The table below lists the distance to the site's neighbours and change in volume per atom of 14 point defects in crystals that contain germanium. All values were calculated with PBEsol in Quantum ESPRESSO 7.5.

```
crystal	crystal structure	defect	mean distance to neighbours (Å)	change in volume (%)
Ge2PbC3	P3m1	P-doped, cell of 24 atoms	1.867	-3.736
RbLaGe2O6	P4/mmm	16.7% N	1.929	2.053
Si3GeC2	C222_1	B-doped, cell of 24 atoms	2.009	1.425
MnGeO3	R-3	B-doped, cell of 40 atoms	2.123	-2.127
Si3Ge3N8	R3	S-doped, cell of 28 atoms	2.195	5.195
SiGe2C	R3m	12.5% Ga	2.261	0.635
Si9Ge	R3m	11.1% P	2.335	-0.939
SiGeSn2	R3m	Ga-doped, cell of 28 atoms	2.446	-2.248
SiGe4Sn3	P-43m	Ga-doped, cell of 32 atoms	2.485	0.375
Mn2IrGe	F-43m	25% Sb	2.624	3.274
PbGeO3	cubic perovskite	25% Ga	2.649	1.316
WSiGe	P4/nmm	As-doped, cell of 24 atoms	2.668	0.984
Ti4Si3Ge	Fmmm	8.33% Al	2.760	0.301
Ge5Te3S2	Cm	6.67% Al	2.873	-0.429
```

The change in volume per atom ranges from -3.736 % for P-doped Ge2PbC3 to 5.195 % for S-doped Si3Ge3N8. In this table, the distance to the site's neighbours and the change in volume per atom show no clear relation.